Volume per atom and density of crystals that contain bismuth

For 8 crystals that contain bismuth, the volume per atom and density were calculated at the PBE level using GPAW. The results are collected in the following table. The mean atomic mass follows from the formula alone and is not computed.

| crystal | structure | volume per atom (Å³) | density (g/cm³) | mean atomic mass (u) |
|---|---|---|---|---|
| Li2NbBiS6 | R3 | 21.2 | 3.99 | 51 |
| Al2InBi2As | Cm | 31.5 | 5.81 | 110 |
| Pd3Bi2Se2 | C2/m | 22.7 | 9.36 | 128 |
| Sr2Bi | I4/mmm | 40.0 | 5.32 | 128 |
| Al3In2Bi5 | R3m | 35.8 | 6.29 | 136 |
| GaInBi2 | P-4m2 | 36.5 | 6.85 | 151 |
| InBi | wurtzite | 39.8 | 6.75 | 162 |
| BaBi2 | P6/mmm | 40.0 | 7.68 | 185 |

A larger volume per atom mostly goes with a higher mean atomic mass in this table. Compare Sr2Bi and GaInBi2: the volume per atom is 40.0 Å³ for Sr2Bi and 36.5 Å³ for GaInBi2, so Sr2Bi has the larger volume per atom. Its mean atomic mass, however, is lower: 128 u against 151 u.